# Calculated formation energy, minimum optical phonon frequency, volume per atom and density for crystals that contain zirconium

The following table contains calculated values: the formation energy, minimum optical phonon frequency, volume per atom and density of 11 crystals that contain zirconium, obtained with HSE06 in the unnamed plane-wave code.

| crystal | formation energy (eV/atom) | min. optical phonon at Γ (cm⁻¹) | volume per atom (Å³) | density (g/cm³) |
|---|---|---|---|---|
| ZrV2C (Cmcm) | -0.42 | 146.38 | 12.69 | 6.71 |
| ZrSn2 (Cmcm) | -0.45 | 73.14 | 22.83 | 7.97 |
| ZrCuN2 (P3m1) | -0.47 | 80.14 | 11.95 | 6.35 |
| Zr3Al3Cu2Pd (P-62m) | -0.63 | 132.23 | 16.94 | 6.41 |
| Zr3WSi2 (Fmm2) | -0.65 | 115.25 | 17.63 | 8.07 |
| Zr3Al3Cu2Pt (P-62m) | -0.72 | 122.18 | 16.95 | 7.37 |
| Zr4PdPt3Ge4 (P-43m) | -1.14 | 105.22 | 19.32 | 9.65 |
| ZrTaN2 (Pmma) | -1.44 | 100.73 | 11.11 | 11.22 |
| ScZrN2 (R-3m) | -2.00 | 206.14 | 11.57 | 5.89 |
| ZrWO4 (Pc) | -2.51 | 114.63 | 10.98 | 8.55 |
| BaSrZr2O6 (Imm2) | -3.41 | 18.03 | 14.28 | 5.85 |

Knowing the minimum optical phonon frequency of a crystal in this table does not allow a reliable estimate of its density. The density ranges from 5.85 g/cm³ for BaSrZr2O6 to 11.22 g/cm³ for ZrTaN2.